The following table gives the surface energy, mean nearest-neighbour distance and work function of 12 films with (100) faces, as calculated with r2SCAN+D3(BJ)-ATM in the unnamed plane-wave code.

| crystal | crystal structure | film | surface energy (J/m²) | mean nearest-neighbour distance (Å) | work function (eV) |
|---|---|---|---|---|---|
| TiIrO4(100) | Cmmm | 9.5 Å | 1.751 | 1.917 | 5.99 |
| In2AgAsSe2(100) | I-4m2 | 6.4 Å | 0.608 | 2.594 | 4.67 |
| ZrPd7As2(100) | I4/mmm | 8.1 Å | 1.554 | 2.542 | 4.53 |
| Ti3MoSi2C6(100) | C2 | 4.8 Å | 1.810 | 1.863 | 4.24 |
| TiAl2(100) | Cmmm | 3.9 Å | 2.059 | 2.760 | 4.22 |
| ThCu2Si2(100) | I4/mmm | 6.1 Å | 1.941 | 2.497 | 4.22 |
| HfTiSi3Ge(100) | C2 | 6.5 Å | 1.984 | 2.536 | 4.15 |
| TiGe2(100) | Fddd | 6.2 Å | 1.864 | 2.534 | 4.10 |
| Ta5Nb(100) | P2/m | 11.3 Å | 3.143 | 2.719 | 3.99 |
| ThGaSi(100) | I-4m2 | 8.3 Å | 1.410 | 2.637 | 3.87 |
| ZrZnAgC2(100) | I-4m2 | 4.1 Å | 1.083 | 2.044 | 3.39 |
| Ti4O5(100) | I4/m | 13.3 Å | 1.715 | 1.997 | 2.57 |

The work function was largest for TiIrO4(100), at 5.99 eV, and smallest for Ti4O5(100), at 2.57 eV. Within this set of crystals, the mean nearest-neighbour distance and the work function showed no clear connection.